Each of the 9 crystals that contain arsenic in the table has its estimated Vickers hardness, longitudinal speed of sound and maximum zone-centre phonon frequency without LO shift from a calculation with PET-OMat-S, run in UPET.

| crystal | structure | estimated Vickers hardness (GPa) | longitudinal speed of sound (km/s) | max. phonon at Γ, no LO shift (cm⁻¹) |
|---|---|---|---|---|
| InAs | wurtzite | 3.8 | 3.90 | 199 |
| AlIn5SbAs4P | Pm | 3.8 | 4.04 | 333 |
| Al4In4Sb5As3 | Pmm2 | 3.8 | 4.11 | 319 |
| In2AsP | I-42d | 4.4 | 4.28 | 300 |
| AlGa6SbAs6 | Cm | 5.5 | 4.64 | 341 |
| InBAsP | Pmm2 | 3.8 | 4.80 | 579 |
| AlAs | Pa-3 | 5.6 | 5.38 | 339 |
| Al3As2P | Cmc2_1 | 6.4 | 6.31 | 415 |
| Al5As2N3 | I-4m2 | 7.5 | 7.09 | 577 |

The highest maximum zone-centre phonon frequency without LO shift belongs to InBAsP (579 cm⁻¹), the lowest maximum zone-centre phonon frequency without LO shift to InAs (199 cm⁻¹). There is a tendency for the maximum zone-centre phonon frequency without LO shift to be higher in crystals whose longitudinal speed of sound is higher. Compare In2AsP with AlIn5SbAs4P: a higher longitudinal speed of sound for In2AsP (4.28 km/s against 4.04 km/s) comes with a lower maximum zone-centre phonon frequency without LO shift (300 cm⁻¹ against 333 cm⁻¹).